**Computed maximum atomic spin moment, density and mean nearest-neighbour distance for a set of crystals that contain chromium**

The following table holds results for 10 crystals that contain chromium, namely their maximum atomic spin moment, density and mean nearest-neighbour distance. These were computed with HSE06 in the unnamed plane-wave code.

| crystal | structure | max. spin moment of an atom (μB) | density (g/cm³) | mean nearest-neighbour distance (Å) |
|---|---|---|---|---|
| CrPd4 | I4/m | 3.673 | 10.53 | 2.7006 |
| CrPt4 | I4/m | 3.573 | 18.24 | 2.7192 |
| CrWSbO | P4/nmm | 3.003 | 7.94 | 2.3617 |
| CrWAsO | P4/nmm | 2.942 | 7.74 | 2.2759 |
| CrWPO | P4/nmm | 2.867 | 7.16 | 2.2128 |
| CrBiO3 | R3c | 2.567 | 8.62 | 2.0377 |
| ScCrO3 | R3c | 2.562 | 4.59 | 1.9928 |
| Ca2Cr2O5 | P4/mmm | 2.453 | 4.09 | 2.0476 |
| CrCo2Ge | Heusler | 2.395 | 8.75 | 2.4629 |
| TiCrSiC3 | P3m1 | 2.112 | 3.94 | 1.9317 |

As a general tendency, the density and the mean nearest-neighbour distance rise together: crystals whose density is higher usually have a larger mean nearest-neighbour distance. CrWAsO and CrBiO3 are one counterexample. The density of CrBiO3 (8.62 g/cm³) is higher than that of CrWAsO (7.74 g/cm³), but the mean nearest-neighbour distance of CrBiO3 (2.0377 Å) is smaller than that of CrWAsO (2.2759 Å).